**Calculated maximum atomic spin moment, change in volume per atom and distance to the site's neighbours for point defects in crystals that contain germanium**

The table covers 9 point defects in crystals that contain germanium. Its columns give the maximum atomic spin moment, change in volume per atom and distance to the site's neighbours, computed with PBE in VASP 6.6.1.

\begin{tabular}{lrrrrr}
\hline
crystal & crystal structure & defect & max. spin moment of an atom (μB) & change in volume (\%) & mean distance to neighbours (Å) \\
\hline
MnNiGe & P6\_3/mmc & 8.33\% Al, −2\% biaxial strain in the (0001) plane & 2.8 & -0.1 & 2.321 \\
Si3GeO8 & C2 & 6.25\% N & 0.6 & 0.9 & 1.781 \\
Si2GeN4 & Cc & Bi-doped, cell of 28 atoms & 0.2 & 5.0 & 2.173 \\
Al2Ga2GeO8 & C2/m & N-doped, cell of 26 atoms & 0.6 & 0.9 & 1.846 \\
GeSnO4 & Cmmm & Cr-doped, cell of 24 atoms & 2.0 & 0.0 & 1.946 \\
ZrHfGe2O8 & I-4 & In-doped, cell of 24 atoms & 0.1 & 4.0 & 2.056 \\
Si3Ge3N8 & Pm & Sb-doped, cell of 28 atoms & 0.2 & 4.1 & 2.038 \\
MnCo2Ge & Heusler & 25\% Ni & 3.2 & 1.6 & 2.503 \\
HfGeO4 & Cmmm & 12.5\% N & 0.5 & 1.5 & 2.057 \\
\hline
\end{tabular}

Here maximum atomic spin moment and change in volume per atom mostly move in opposite directions. A larger maximum atomic spin moment usually comes with a smaller change in volume per atom. MnCo2Ge with 25% Ni and Si3GeO8 with 6.25% N break the pattern. With 3.2 μB against 0.6 μB, MnCo2Ge with 25% Ni has the larger maximum atomic spin moment. Its change in volume per atom of 1.6 % is larger than the 0.9 % of Si3GeO8 with 6.25% N.